Density and mean nearest-neighbour distance for crystals that contain silicon

Calculations with PBEsol in the unnamed code provided the density and mean nearest-neighbour distance for the 14 crystals that contain silicon in the following table. Unlike the other columns, the mean atomic mass follows from the formula alone and was not calculated.

\begin{tabular}{lrrrr}
\hline
crystal & structure & mean atomic mass (u) & density (g/cm³) & mean nearest-neighbour distance (Å) \\
\hline
ZrHf2TaSi4 & Pmm2 & 93 & 9.126 & 2.6543 \\
SrAuSi3 & I4mm & 74 & 6.451 & 2.6478 \\
ZrPdSi2Ge2 & C2 & 67 & 6.855 & 2.6467 \\
Si2GeSn5 & I-42m & 90 & 5.138 & 2.6462 \\
ZrMnIrSi & F-43m & 92 & 10.813 & 2.6339 \\
Hf2TiVSi4 & Pmm2 & 71 & 7.668 & 2.6209 \\
YAl2Si2 & P-3m1 & 40 & 3.369 & 2.5809 \\
TiMoSi2Ge2 & F222 & 58 & 6.660 & 2.5383 \\
SiPbP2 & I-42d & 74 & 5.665 & 2.4185 \\
Si3Ge & R3m & 39 & 3.156 & 2.3621 \\
Ni3PtSi4 & Amm2 & 60 & 8.302 & 2.3414 \\
Si3C & R3m & 24 & 2.817 & 2.0122 \\
MgZn3Si4N8 & P1 & 28 & 4.460 & 1.8170 \\
Si4GeSnO12 & C222 & 28 & 2.972 & 1.6407 \\
\hline
\end{tabular}

For density, the extremes are ZrMnIrSi with 10.813 g/cm³ and Si3C with 2.817 g/cm³. On the whole, the mean atomic mass follows the density, with a higher density usually accompanied by a higher mean atomic mass. For Ni3PtSi4 and Si2GeSn5, the tendency is reversed. Although Ni3PtSi4 has the higher density (8.302 g/cm³ against 5.138 g/cm³), its mean atomic mass of 60 u is lower than that of Si2GeSn5, 90 u. With a volume per atom of 29.2 Å³, against 12.1 Å³ for Ni3PtSi4, Si2GeSn5 ends up less dense even though its atoms weigh more. A mean density of 8.931 g/cm³ holds for the 3 crystals that contain zirconium, against 5.151 g/cm³ for all others.